Using MACE at the MACE-MPA-0 level, we obtain the Poisson's ratio and minimum optical phonon frequency of 10 crystals that contain germanium, listed in the table.

```
crystal,structure,Poisson's ratio,min. optical phonon at Γ (cm⁻¹)
Si3Ge3N8,C2,0.27,174
CoNiSiGe,Pmn2_1,0.30,122
Ni2SiGe,Pmm2,0.34,117
Ti5GeSnC5,Cm,0.29,113
Mg4SiGeO8,I-4,0.30,113
Ni3IrSiGe3,Pm,0.31,92
NiPdSiGe,Pmn2_1,0.33,88
HfTiSiGeO8,I-4m2,0.35,70
Si2Ge5Sn3,R3m,0.32,35
Ge3Pb,Cm,0.35,21
```

Si3Ge3N8 gives the highest minimum optical phonon frequency, 174 cm⁻¹. At the other end, Ge3Pb gives 21 cm⁻¹. In most cases a higher Poisson's ratio comes with a lower minimum optical phonon frequency. Ni2SiGe departs from this tendency. Its Poisson's ratio is higher than that of Ni3IrSiGe3 (0.34 against 0.31), but its minimum optical phonon frequency is higher (117 cm⁻¹ against 92 cm⁻¹).